## Crystals that contain oxygen and their calculated band gap and effective electron mass

The table below lists the band gap and effective electron mass of 9 crystals that contain oxygen, which we calculate with optB88-vdW in VASP. Before these calculations, the crystal structures are relaxed with PBEsol. The mean atomic mass in the table is not a result of the calculations but follows from the formula.

| crystal | structure | band gap (eV) | electron mass (mₑ) | mean atomic mass (u) |
|---|---|---|---|---|
| KNaSeO4 | P-3m1 | 3.65 | 0.55 | 29.29 |
| CsNaSeO4 | P-3m1 | 3.51 | 0.51 | 42.70 |
| GaCuO2 | P6_3/mmc | 1.08 | 0.47 | 41.32 |
| ScGaCu2O4 | P-6m2 | 1.08 | 0.59 | 38.22 |
| RbNaSeO4 | P-3m1 | 3.62 | 0.53 | 35.92 |
| Li3AsO4 | Pmn2_1 | 4.24 | 0.62 | 19.97 |
| ScGaCu2O4 | P-3m1 | 1.19 | 0.48 | 38.22 |
| SrLiHfBiO6 | F-43m | 1.73 | 0.36 | 57.80 |
| ScInO3 | R3c | 2.94 | 0.41 | 41.55 |

The effective electron mass is largest for Li3AsO4, at 0.62 mₑ, and smallest for SrLiHfBiO6, at 0.36 mₑ. On the whole, the effective electron mass falls as the mean atomic mass rises, with some exceptions.

The tendency does not hold for CsNaSeO4 and GaCuO2. With 42.70 u against 41.32 u, CsNaSeO4 has the higher mean atomic mass, yet its effective electron mass is larger: 0.51 mₑ against 0.47 mₑ. The effective electron mass decreases steadily along KNaSeO4 0.55 mₑ, RbNaSeO4 0.53 mₑ, CsNaSeO4 0.51 mₑ, where one element moves down its group of the periodic table.